### Calculated electron affinity, ionisation energy, mean nearest-neighbour distance and energy above the bulk of sheets that contain antimony

For 14 sheets that contain antimony, we calculated the electron affinity, ionisation energy, mean nearest-neighbour distance and energy above the bulk with rev-vdW-DF2, using VASP, and the results are collected in the table below.

| crystal | form | electron affinity (eV) | ionisation energy (eV) | mean nearest-neighbour distance (Å) | energy above the bulk (J/m²) |
|---|---|---|---|---|---|
| Sb2Se3 | single layer | 4.60 | 5.40 | 2.729 | 0.5 |
| Sb2S2O | 2 layers | 3.95 | 5.41 | 2.308 | 0.4 |
| BiSbS2I2 | 2 layers | 4.26 | 5.76 | 2.776 | 0.4 |
| PbSb2Te4 | single layer | 4.51 | 5.29 | 3.097 | 0.4 |
| Sb4Te5Se | single layer | 4.54 | 5.14 | 3.013 | 0.4 |
| BiSb3Te3Se3 | single layer | 4.81 | 5.38 | 2.907 | 0.4 |
| BiSb5Te9 | 2 layers | 4.62 | 5.01 | 3.050 | 0.4 |
| Sb4Te3Se3 | 2 layers | 4.85 | 5.16 | 2.909 | 0.4 |
| Sb6Te7Se2 | 2 layers | 4.70 | 5.06 | 2.941 | 0.4 |
| Sn2SbS2I3 | single layer | 4.51 | 5.65 | 2.759 | 0.3 |
| Bi3SbTe6 | 2 layers | 4.71 | 5.19 | 3.081 | 0.3 |
| BiSb3Te2Se4 | single layer | 4.93 | 5.78 | 2.861 | 0.3 |
| Ge2Sb2Se5 | single layer | 4.88 | 5.47 | 2.807 | 0.3 |
| Bi2Sb2Te5Se | 3 layers | 4.85 | 5.10 | 3.044 | 0.3 |

Of all the entries, PbSb2Te4 reaches the largest mean nearest-neighbour distance, 3.097 Å, whereas Sb2S2O shows the smallest, 2.308 Å. The mean nearest-neighbour distance and the ionisation energy largely run against each other, so a larger mean nearest-neighbour distance mostly comes with a lower ionisation energy. The trend does not hold for PbSb2Te4 and Sb6Te7Se2. Although the mean nearest-neighbour distance of PbSb2Te4, 3.097 Å, is larger than that of Sb6Te7Se2, 2.941 Å, its ionisation energy is higher, at 5.29 eV against 5.06 eV.